This table gives calculated values of the change in volume per atom, distance to the site's neighbours and density of states near the Fermi level for 10 point defects in crystals that contain molybdenum, with every calculation done in Quantum ESPRESSO 7.5 at the PBEsol level.

| crystal | crystal structure | defect | change in volume (%) | mean distance to neighbours (Å) | DOS within 0.4 eV of the Fermi level (states/eV per atom) |
|---|---|---|---|---|---|
| NbMoN2 | Imm2 | 25% S | 12.53 | 2.4604 | 0.31 |
| TaWMoN3 | R3 | Bi-doped, cell of 24 atoms | 4.94 | 2.4103 | 0.41 |
| ZrMo2 | cubic Laves | 25% Nb | 2.33 | 2.6990 | 0.76 |
| TaMoCN | P3m1 | 11.1% Sb | 1.79 | 2.4466 | 0.34 |
| W3Mo | I4/mmm | 25% Nb, +1% biaxial strain in the (001) plane | 0.43 | 2.7513 | 0.47 |
| Ta2W2Mo | R3m | Ag-doped, cell of 35 atoms | 0.41 | 2.7861 | 0.58 |
| MoN | P6_3/mmc | 6.25% O | 0.32 | 2.2099 | 0.45 |
| Ta3CrMo2N6 | P3m1 | 5.56% O | 0.16 | 2.2373 | 0.46 |
| OsMo3 | Pm-3n | Pt-doped, cell of 32 atoms | 0.13 | 2.7848 | 0.97 |
| NiMo | P4/mmm | 12.5% W, +1.6% biaxial strain in the (001) plane | 0.09 | 2.6327 | 1.01 |

There is a tendency in the table for a larger change in volume per atom to go together with a lower density of states near the Fermi level, even if not every crystal fits it. ZrMo2 with 25% Nb does not follow this trend, however: its change in volume per atom is larger than that of MoN with 6.25% O (2.33 % against 0.32 %), yet its density of states near the Fermi level, 0.76 states/eV per atom, is higher than the 0.45 states/eV per atom of MoN with 6.25% O. Likewise, when Ag-doped Ta2W2Mo is compared with Ta3CrMo2N6 with 5.56% O, the change in volume per atom is larger for Ag-doped Ta2W2Mo (0.41 % rather than 0.16 %), and yet its density of states near the Fermi level is higher (0.58 states/eV per atom rather than 0.46 states/eV per atom). The mean density of states near the Fermi level of the other crystals is 0.76 states/eV per atom, while the 5 that contain nitrogen reach a mean of 0.39 states/eV per atom.